## Films with (11-20) faces compared by ionisation energy, minimum direct gap and electron affinity

The table below lists the ionisation energy, minimum direct gap and electron affinity of 7 films with (11-20) faces. I calculated all values with WC in PySCF. The structures themselves come from an earlier relaxation with PBEsol.

```
crystal,crystal structure,film,ionisation energy (eV),minimum direct gap (eV),electron affinity (eV)
Pb2TeS(11-20),R-3m,4.4 Å,4.75,1.577,3.3
AlP(11-20),wurtzite,3.9 Å,6.08,2.382,3.9
Al2AsP(11-20),R3m,3.9 Å,6.05,2.178,4.0
GeSnTeSe(11-20),R3m,8.4 Å,4.65,0.721,4.1
CdPbTe2(11-20),R-3m,8.8 Å,4.67,0.988,4.2
AlInAsP(11-20),P3m1,6.1 Å,5.43,1.385,4.4
Al2SbP(11-20),R3m,8.2 Å,5.24,1.145,4.4
```

Crystals with a higher ionisation energy mostly turn out to have a larger minimum direct gap as well. The rule does not hold for AlInAsP(11-20) compared with Pb2TeS(11-20). Its ionisation energy is higher (5.43 eV versus 4.75 eV), but its minimum direct gap is smaller (1.385 eV versus 1.577 eV). The minimum direct gaps range from 0.721 eV for GeSnTeSe(11-20) up to 2.382 eV for AlP(11-20).